Results for crystals that contain tin: volume per atom and formation energy

We computed volume per atom and formation energy with PBEsol in VASP 6.6.1 for 19 crystals that contain tin, and the table gives the results.

| crystal | volume per atom (Å³) | formation energy (eV/atom) |
|---|---|---|
| Si2GeSnO8 (P-1) | 9.2 | -2.2298 |
| Zn2SnO4 (I-42d) | 12.5 | -1.4764 |
| MgSnN2 (R3m) | 14.1 | -0.3470 |
| NiCu4AgSn2 (Pm) | 14.3 | -0.0244 |
| CuPd2Sn (Pmm2) | 15.1 | -0.3746 |
| Pd2SiSn (Pmn2_1) | 16.7 | -0.5852 |
| CuAuSn (R-3m) | 18.7 | -0.0364 |
| Si2SnS3O3 (P1) | 18.8 | -1.3870 |
| Li2HgSn (F-43m) | 18.9 | -0.3931 |
| TaGeSnC (Pmm2) | 19.2 | 0.5712 |
| In2Ni2SnSb (P-4m2) | 19.6 | -0.1934 |
| Ag2AuSn2 (Aea2) | 21.3 | 0.0367 |
| SnSiO4 (F-43m) | 22.4 | -2.0408 |
| SnS2 (rutile) | 23.2 | -0.2521 |
| ZnBeSn2As4 (I-42m) | 23.5 | -0.1513 |
| Si7Ge3Sn4 (Imm2) | 24.3 | 0.1081 |
| Sr3HfSn2S9 (Cmmm) | 24.4 | -1.1449 |
| BaSn5 (P6/mmm) | 28.9 | -0.3788 |
| CsKSn2I6 (P4/mmm) | 46.5 | -1.0488 |

At one end of the formation energy range we find TaGeSnC with 0.5712 eV/atom, and at the other end Si2GeSnO8 with -2.2298 eV/atom. For these crystals, the formation energy does not follow the volume per atom in any consistent way.